Below are the maximum zone-centre phonon frequency without LO shift and band gap of 6 crystals that contain sodium, all calculated with PBEsol+D4 using the unnamed plane-wave code.

```
crystal   structure  max. phonon at Γ, no LO shift (cm⁻¹)  band gap (eV)
Na3Bi      P6_3/mmc                                 187.0            0.0
Na3Sb      P6_3/mmc                                 202.2            0.5
Na3As      P6_3/mmc                                 214.5            0.2
KNa2AgO2       I4mm                                 539.4            1.8
KNa2AuO2       I4mm                                 589.9            2.0
KNa2LiO2       I4mm                                 863.3            1.8
```

The largest band gap in the table belongs to KNa2AuO2 (2.0 eV), the smallest to Na3Bi (0.0 eV). Where the band gap is larger, the maximum zone-centre phonon frequency without LO shift is mostly higher too.

Na3Sb does not follow this: its band gap is larger than that of Na3As (0.5 eV against 0.2 eV), yet its maximum zone-centre phonon frequency without LO shift is lower (202.2 cm⁻¹ against 214.5 cm⁻¹). Along Na3As 0.2 eV, Na3Sb 0.5 eV, Na3Bi 0.0 eV, where one element moves down its group, the band gap follows no steady trend.